Listed here are 15 crystals that contain titanium with their maximum zone-centre phonon frequency without LO shift, bulk modulus and elastic constant C13. The values were calculated with PET-OMat-S, using UPET.

\begin{tabular}{lrrr}
\hline
crystal & max. phonon at Γ, no LO shift (cm⁻¹) & bulk modulus (GPa) & C13 (GPa) \\
\hline
Ti2NbAlRu4 (R-3m) & 299.1 & 211.0 & 145.75 \\
Ti2TaC2N (I4mm) & 657.2 & 269.6 & 127.83 \\
HfTiNbN3 (I4mm) & 629.1 & 259.5 & 127.17 \\
CaTiB4C4 (P4/m) & 1370.5 & 162.5 & 20.55 \\
Ti3Ta3Si2C4 (P3m1) & 653.8 & 210.5 & 144.88 \\
ScTiAl2O6 (P-3m1) & 796.0 & 195.0 & 131.82 \\
HfTi5Ga4 (P4/m) & 318.5 & 115.7 & 96.78 \\
Ti2Ta2NiRu5 (P4mm) & 275.8 & 217.2 & 147.83 \\
TiAl2Pd3 (P-3m1) & 257.7 & 148.3 & 103.74 \\
TiFe2Mo (P4/mmm) & 302.1 & 196.4 & 166.77 \\
HfTiN2 (P4/mmm) & 533.2 & 261.2 & 130.06 \\
Hf2Ti3C2N3 (R3m) & 687.5 & 251.3 & 142.72 \\
TiNbRuN3 (P3m1) & 582.0 & 248.5 & 178.72 \\
Zr2TiMoN4 (P3m1) & 542.0 & 248.6 & 167.42 \\
Ti4MoN5 (P-6m2) & 624.2 & 273.8 & 122.49 \\
\hline
\end{tabular}

No consistent connection between the elastic constant C13 and the maximum zone-centre phonon frequency without LO shift can be seen among these crystals.